### Crystals that contain gallium: maximum zone-centre phonon frequency without LO shift and Debye temperature

For 8 crystals that contain gallium, the maximum zone-centre phonon frequency without LO shift and Debye temperature were calculated with PBEsol in VASP 6.6.1, and the results are collected in the table.

| crystal | max. phonon at Γ, no LO shift (cm⁻¹) | elastic Debye temperature (K) |
|---|---|---|
| GaCuO2 (R-3m) | 704.9 | 471 |
| Sc3GaN4 (P-43m) | 623.0 | 475 |
| AlGaB2As4 (P-42m) | 605.7 | 457 |
| GaBSb2 (P-4m2) | 514.9 | 315 |
| Al2GaAsP2 (P3m1) | 432.1 | 437 |
| AlGa2As2P (Cm) | 415.6 | 376 |
| Ga5InSb3As3 (Cm) | 251.7 | 268 |
| LaGa3Rh (I4mm) | 240.8 | 248 |

Of the crystals in the table, GaCuO2 has the highest maximum zone-centre phonon frequency without LO shift at 704.9 cm⁻¹, and LaGa3Rh has the lowest, at 240.8 cm⁻¹. As a rule, the crystals with the higher Debye temperature are also those whose maximum zone-centre phonon frequency without LO shift is higher. Sc3GaN4 and GaCuO2 go against this tendency. The Debye temperature of Sc3GaN4 is higher (475 K against 471 K), while its maximum zone-centre phonon frequency without LO shift is lower: 623.0 cm⁻¹ against 704.9 cm⁻¹.